### Computed density, volume per atom, lattice parameter c and band gap for crystals of space group I-42d

For 7 crystals of space group I-42d, the table lists the density, volume per atom, lattice parameter c and band gap as computed with HSEsol. I ran all calculations in VASP.

| crystal | density (g/cm³) | volume per atom (Å³) | c (Å) | band gap (eV) |
|---|---|---|---|---|
| LiGaS2 | 3.0 | 19.5 | 10.184 | 4.262 |
| ZnGeAs2 | 5.4 | 22.1 | 11.113 | 1.124 |
| GaCuSe2 | 5.7 | 21.4 | 10.994 | 1.411 |
| GaCuS2 | 4.5 | 18.3 | 10.426 | 2.243 |
| ZnSnAs2 | 5.6 | 24.6 | 11.662 | 0.771 |
| CdSnP2 | 4.9 | 24.8 | 11.492 | 1.231 |
| GaAuS2 | 6.7 | 20.5 | 10.565 | 1.012 |

The volume per atom ranges from 18.3 Å³ for GaCuS2 to 24.8 Å³ for CdSnP2. As a rule, though not without exceptions, the crystals with a larger volume per atom are also those whose lattice parameter c is larger. An exception is found for LiGaS2 and GaCuS2: the volume per atom of LiGaS2 is larger (19.5 Å³ against 18.3 Å³), yet its lattice parameter c is smaller (10.184 Å against 10.426 Å). I find a mean volume per atom of 19.9 Å³ for the 4 crystals that contain gallium, and of 23.8 Å³ for all others.